Calculated values of Young's modulus and density are given below for 6 crystals of space group C2. All were obtained with PET-MAD-S 1.6 in UPET.

```
crystal       Young's modulus (GPa)  density (g/cm³)
TiVSi3Ge                     281.15            5.204
In4Ag3AuI4N4                  43.91            6.607
Mg10AlTl                      49.60            2.971
TiTaSi3Ge                    278.05            7.353
TiNbSi3Ge                    273.88            5.633
Zn2Sn2AsP3                    93.24            4.777
```

Of the crystals listed, TiVSi3Ge has the highest Young's modulus, at 281.15 GPa, and In4Ag3AuI4N4 the lowest, at 43.91 GPa. No clear relation between the Young's modulus and the density is found in this table. If the table is divided, the 3 crystals that contain germanium give a mean Young's modulus of 277.69 GPa, and the others give 62.25 GPa. No steady trend in the Young's modulus is seen when one element is replaced by the next in its group: TiVSi3Ge 281.15 GPa, TiNbSi3Ge 273.88 GPa, TiTaSi3Ge 278.05 GPa.